### Results for point defects in crystals that contain titanium: defect formation energy and maximum atomic spin moment

Using GPAW 26.7.0, PBE+D3(BJ) calculations were carried out for 6 point defects in crystals that contain titanium. The table holds their calculated defect formation energy and maximum atomic spin moment.

```
crystal     crystal structure                                      defect  defect formation energy (eV)  max. spin moment of an atom (μB)
TiVI6                   P-31m            H interstitial, cell of 25 atoms                           1.0                              2.06
TiSnS4                  P-3m1  S vacancy (next to 3 Ti), cell of 23 atoms                           2.6                              0.43
HfTiCl8                    P2  Cl vacancy (site 4 of 4), cell of 29 atoms                           2.9                              0.52
TiCl3                P6_3/mcm            C interstitial, cell of 25 atoms                           3.5                              0.00
Ti2Sn2SeS7               P3m1  Ti vacancy (next to 6 S), cell of 35 atoms                           5.4                              0.00
TiWTe2S2                P-6m2                 W vacancy, cell of 23 atoms                           5.8                              0.05
```

The defect formation energy was highest for the W vacancy in TiWTe2S2, with 5.8 eV, and lowest for the H interstitial in TiVI6, with 1.0 eV. In general, the defect formation energy was lower where the maximum atomic spin moment was larger. The W vacancy in TiWTe2S2 (maximum atomic spin moment 0.05 μB, defect formation energy 5.8 eV) and the C interstitial in TiCl3 (maximum atomic spin moment 0.00 μB, defect formation energy 3.5 eV) did not fit: the crystal with the larger maximum atomic spin moment had the higher defect formation energy. The mean defect formation energy was 4.6 eV for the 3 crystals that contain sulfur and 2.5 eV for all other entries. The defects were neutral, and their energies refer to atoms exchanged with the pure elements.